### The density of states near the Fermi level, degree of spin polarisation near the Fermi level and maximum atomic spin moment of crystals that contain hafnium

This table collects calculated values of density of states near the Fermi level, degree of spin polarisation near the Fermi level and maximum atomic spin moment for 6 crystals that contain hafnium. The calculations used PW91 as implemented in FLEUR. Before these calculations, the structures were relaxed with PBEsol. No calculation enters the mean atomic mass. It is derived from the formula of each crystal.

\begin{tabular}{lrrrrr}
\hline
crystal & structure & DOS within 0.2 eV of the Fermi level (states/eV per atom) & degree of spin polarisation (\%) & max. spin moment of an atom (μB) & mean atomic mass (u) \\
\hline
HfFe2 & cubic Laves & 0.817 & 3.6 & 1.7 & 96.7 \\
HfCoSi & half-Heusler & 1.400 & 26.9 & 0.4 & 88.5 \\
HfRuPb2O6 & Fm-3m & 0.283 & 91.5 & 1.2 & 79.0 \\
HfMnSi2 & Pmn2\_1 & 0.389 & 50.9 & 1.1 & 72.4 \\
HfVN2 & P4/mmm & 0.695 & 46.2 & 1.2 & 64.4 \\
HfVO4 & Cmmm & 0.500 & 100.0 & 0.9 & 48.9 \\
\hline
\end{tabular}

The degree of spin polarisation near the Fermi level is highest for HfVO4 (100.0 %). It is lowest for HfFe2 (3.6 %). Where the density of states near the Fermi level is higher, the degree of spin polarisation near the Fermi level is usually lower. The tendency does not hold for HfCoSi and HfFe2. Although the density of states near the Fermi level is higher for HfCoSi, at 1.400 states/eV per atom compared with 0.817 states/eV per atom, its degree of spin polarisation near the Fermi level of 26.9 % is higher than the 3.6 % of HfFe2.